Table of effective electron mass and effective hole mass for crystals that contain germanium

Below are calculated effective electron mass and effective hole mass for 13 crystals that contain germanium. The values come from PBE+D3(BJ) calculations run in GPAW. The crystal structures had been relaxed beforehand with PBEsol. The mean atomic mass follows directly from the composition and is not a calculated quantity.

```
crystal,structure,electron mass (mₑ),hole mass (mₑ),mean atomic mass (u)
Mg2GeH2O5,Imm2,0.45,5.9,20.3
Si3GeO8,C2/m,0.44,1.3,23.7
Si6GeSnO16,C2/m,0.40,1.3,25.7
Mg2SiGeN4,P2_1,0.30,1.6,25.7
CdGeH2O4,Pm,0.26,1.5,31.4
MgZnGe2O6,R3,0.28,2.2,33.1
Al2GeSnO6,R3,0.69,1.6,34.1
SiGe2SnO8,Immm,0.25,1.4,35.0
SiGe5N8,F-43m,0.37,0.7,35.9
SiGe5N8,R-3m,0.40,0.8,35.9
MgZnGeSnO6,R3,0.26,2.3,37.7
Cd2SiGeN4,P2_1,0.21,1.1,47.7
GeSnSe4,I-4,0.20,0.4,84.5
```

Crystals with a larger effective electron mass tend to have a lower mean atomic mass. The trend does not hold for SiGe5N8 (R-3m) compared with CdGeH2O4. With an effective electron mass of 0.40 mₑ against 0.26 mₑ, SiGe5N8 (R-3m) still has the higher mean atomic mass, 35.9 u against 31.4 u. Of all entries, the effective electron mass is largest for Al2GeSnO6, at 0.69 mₑ, and smallest for GeSnSe4, at 0.20 mₑ.